**Calculated band gap, mean nearest-neighbour distance and formation energy for crystals of space group P-6m2 that contain oxygen**

With vdW-DF-C09 in SIESTA 5.4.2, the band gap, mean nearest-neighbour distance and formation energy were calculated for 9 crystals of space group P-6m2 that contain oxygen. The results are listed in the table.

```
crystal    band gap (eV)  mean nearest-neighbour distance (Å)  formation energy (eV/atom)
AlGaIn2O6           1.59                                 1.98                       −2.27
MgAl2SiO6           1.38                                 1.81                       −2.70
MgGa2SiO6           0.52                                 1.84                       −2.19
WMoO4               0.51                                 2.04                       −2.19
MgIn2SiO6           0.19                                 1.93                       −2.10
TaWO4               0.00                                 2.06                       −2.35
TiWO4               0.00                                 2.02                       −2.48
VWO4                0.00                                 1.99                       −2.29
IrWO4               0.00                                 2.07                       −1.03
```

Down one group, with all else kept, the band gap falls step by step: MgAl2SiO6 1.38 eV, MgGa2SiO6 0.52 eV, MgIn2SiO6 0.19 eV. On the whole, the band gap is smaller in crystals whose mean nearest-neighbour distance is larger. The trend is not without exceptions.

AlGaIn2O6 is an exception. Its mean nearest-neighbour distance is larger than that of MgGa2SiO6 (1.98 Å against 1.84 Å). Yet its band gap, 1.59 eV, is larger than that of MgGa2SiO6, 0.52 eV. The crystals that contain tungsten number 5. A mean band gap of 0.10 eV is found for them, against 0.92 eV for the rest. AlGaIn2O6 and VWO4 have nearly the same mean nearest-neighbour distance: 1.98 Å and 1.99 Å. Their band gap differs clearly, 1.59 eV against 0.00 eV.